### A comparison of change in volume per atom and distance to the site's neighbours across point defects in crystals that contain indium

The change in volume per atom and distance to the site's neighbours of 13 point defects in crystals that contain indium are given in the table below. None of these values is measured: each was calculated with PBEsol in VASP.

| crystal | crystal structure | defect | change in volume (%) | mean distance to neighbours (Å) |
|---|---|---|---|---|
| In2SeS | Pmn2_1 | 25% N | −4.25 | 2.11 |
| ScAlInAs3 | P3m1 | 8.33% C | −3.56 | 2.39 |
| Mg3InAg4 | R-3m | Cu-doped, cell of 32 atoms | −0.80 | 3.00 |
| Al2In3Sb3As2 | R3m | 16.7% Sn | −0.32 | 2.81 |
| Al2InN3 | P3m1 | Cd-doped, cell of 48 atoms | −0.11 | 2.17 |
| InAlSb2 | P3m1 | Sn-doped, cell of 36 atoms | −0.09 | 2.69 |
| AlGaIn2Sb4 | P-4m2 | 6.25% Sn | −0.02 | 2.72 |
| AlGa3In2As6 | P3m1 | 11.1% Si | 0.09 | 2.43 |
| Sc4InN5 | I4/mmm | Pb-doped, cell of 50 atoms | 0.48 | 2.30 |
| InSb | wurtzite | Pb-doped, cell of 36 atoms | 0.95 | 2.95 |
| Ga2InN3 | P6_3mc | 16.7% C | 1.54 | 2.03 |
| Sc3InN4 | R-3m | 25% C | 2.81 | 2.34 |
| Ga2InP3 | P3m1 | Pb-doped, cell of 24 atoms | 3.90 | 2.65 |

In this table there is no clear relationship between the change in volume per atom and the distance to the site's neighbours. For the 4 crystals that contain nitrogen, the average distance to the site's neighbours comes to 2.21 Å, against 2.64 Å for the remaining crystals. Of the crystals in the table, Cu-doped Mg3InAg4 has the largest distance to the site's neighbours (3.00 Å) and Ga2InN3 with 16.7% C has the smallest distance to the site's neighbours (2.03 Å).